The 17 crystals of space group R3m in the table are listed with their elastic constant C12, elastic constant C13, minimum optical phonon frequency and elastic constant C33. These were obtained from calculations with PET-OMAD-S in UPET.

```
crystal     C12 (GPa)  C13 (GPa)  min. optical phonon at Γ (cm⁻¹)  C33 (GPa)
HfTi3WC5          136     162.66                             91.7      445.8
Ga4In3N7           99      85.96                             44.2      315.8
NbVC2             176     153.59                            134.4      284.2
Si5Ge4Sn           47      39.09                             35.4      137.4
NaBS2              96      23.66                             75.0      133.2
Ga4InAs5           37      31.47                             34.7      122.6
CdGeSbP            71      36.94                             46.6       91.0
ZnSiSb2            49      29.98                             40.9       87.8
In7Sb5As2          27      26.85                             20.5       81.3
CdHgTeS            35      31.81                             19.8       81.2
InB3P4             70      32.49                             21.4       77.6
Hg5Te2Se2S         36      32.32                             13.9       76.5
GeSnPbC            44      46.07                             32.8       75.1
MgPbTeSe           30      35.51                             65.2       74.9
TiCdSb2            73       5.87                             48.8       67.5
CdPbSbP            48      34.00                             23.8       60.7
Mg6HgTe7           34      30.99                             12.6       55.5
```

- In most cases, a crystal whose elastic constant C12 is higher also has a higher minimum optical phonon frequency.
- InB3P4 and MgPbTeSe run against this tendency. InB3P4 has the higher elastic constant C12, 70 GPa against 30 GPa, but its minimum optical phonon frequency, 21.4 cm⁻¹, is lower than the 65.2 cm⁻¹ of MgPbTeSe.
- In the table, NbVC2 has the highest minimum optical phonon frequency, at 134.4 cm⁻¹, and Mg6HgTe7 has the lowest minimum optical phonon frequency, at 12.6 cm⁻¹.